## Crystals of space group I-4m2: formation energy, density and volume per atom

The table lists the formation energy, density and volume per atom of 17 crystals of space group I-4m2. The values were calculated with PBE in the unnamed code. The mean atomic mass comes from the formula alone, not from the calculations.

| crystal | formation energy (eV/atom) | density (g/cm³) | volume per atom (Å³) | mean atomic mass (u) |
|---|---|---|---|---|
| LaGdV2O8 | -3.0301 | 4.929 | 14.77 | 44 |
| LuNbSi2O8 | -2.8641 | 5.619 | 11.13 | 38 |
| HfSi2GeO8 | -2.4259 | 5.769 | 10.44 | 36 |
| NbRuO4 | -1.7334 | 5.639 | 12.66 | 43 |
| Hf4CN2 | -1.2387 | 13.031 | 13.73 | 108 |
| Mg2ZnSe2S | -1.1200 | 3.433 | 24.50 | 51 |
| La2Ga5In5Pt | -0.3781 | 7.295 | 24.44 | 107 |
| FeCoB2 | -0.3769 | 7.129 | 7.94 | 34 |
| RbHg2AsSe | -0.3361 | 5.967 | 35.65 | 128 |
| CaCoAgAs2 | -0.3182 | 6.191 | 19.13 | 71 |
| Ga3BiAs2 | -0.1761 | 5.878 | 26.74 | 95 |
| TiSi2C3 | -0.1289 | 3.397 | 11.41 | 23 |
| Ga2PbTe4 | -0.0847 | 6.379 | 31.87 | 122 |
| GeBi2Te2S2 | -0.0773 | 6.687 | 28.73 | 116 |
| GeSn2 | 0.0353 | 5.321 | 32.26 | 103 |
| Ga2InSn3 | 0.0832 | 6.622 | 25.51 | 102 |
| GeSn3C2 | 0.7124 | 6.162 | 20.33 | 75 |

The smallest volume per atom is found for FeCoB2, with 7.94 Å³. The largest is found for RbHg2AsSe, with 35.65 Å³. Crystals with a higher mean atomic mass mostly have a larger volume per atom as well. Hf4CN2 goes against this tendency when set beside Mg2ZnSe2S. Its mean atomic mass is higher (108 u against 51 u). Its volume per atom is smaller (13.73 Å³ against 24.50 Å³).